### Calculated lattice parameter a, Debye temperature and elastic constant C13 for crystals of space group P3m1

I ran SevenNet-l3i5+D3(BJ) calculations in SevenNet for 8 crystals of space group P3m1, and the table gives the resulting lattice parameter a, Debye temperature and elastic constant C13.

```
crystal    a (Å)  elastic Debye temperature (K)  C13 (GPa)
AlIn2N3   3.3899                            436      82.25
YAlN2     3.4370                            430     106.68
ZnHgS2    3.9724                            206      45.88
AlIn2P3   4.0459                            331      35.44
LaAgSeO   4.1713                            163      35.32
AlIn2As3  4.2215                            243      39.22
LaAgTeO   4.2296                            144      36.34
AlIn2Sb3  4.5311                            166      32.41
```

There was a general tendency for a larger lattice parameter a to go with a lower elastic constant C13. One exception was AlIn2As3: its lattice parameter a was larger than that of AlIn2P3 (4.2215 Å against 4.0459 Å), yet its elastic constant C13 was higher (39.22 GPa against 35.44 GPa). LaAgTeO and LaAgSeO broke the trend as well: LaAgTeO had the larger lattice parameter a (4.2296 Å against 4.1713 Å), yet its elastic constant C13 was higher than that of LaAgSeO (36.34 GPa against 35.32 GPa). The elastic constant C13 ranged from 32.41 GPa for AlIn2Sb3 up to 106.68 GPa for YAlN2.